## Results for single layers: mean nearest-neighbour distance and band gap

Here are the mean nearest-neighbour distance and band gap I got for 15 single layers. All values were calculated in VASP 6.6.1 with PBE+D3(BJ).

```
crystal      mean nearest-neighbour distance (Å)  band gap (eV)
TaTe2                                     2.7990            0.0
Cd2PCl                                    2.5485            0.0
MoSnSe2S2                                 2.4927            0.0
In3Te4                                    2.9373            0.0
TaVSnS6                                   2.4394            0.0
NbSO                                      2.2186            0.0
HgSnSe3                                   2.7197            0.0
LaTe3                                     3.1707            0.0
CdSnS3                                    2.5600            0.0
Hf2TaSeS5                                 2.5109            0.0
SiTe2                                     2.7081            0.0
HfSn3Se4S4                                2.6187            0.3
Zr2HfSe6                                  2.6760            0.4
Re3Te2Se2Br                               2.5698            0.7
ZrHf4S10                                  2.5412            1.1
```

The smallest mean nearest-neighbour distance belonged to NbSO (2.2186 Å) and the largest mean nearest-neighbour distance to LaTe3 (3.1707 Å). In this table the band gap and the mean nearest-neighbour distance showed no clear relation.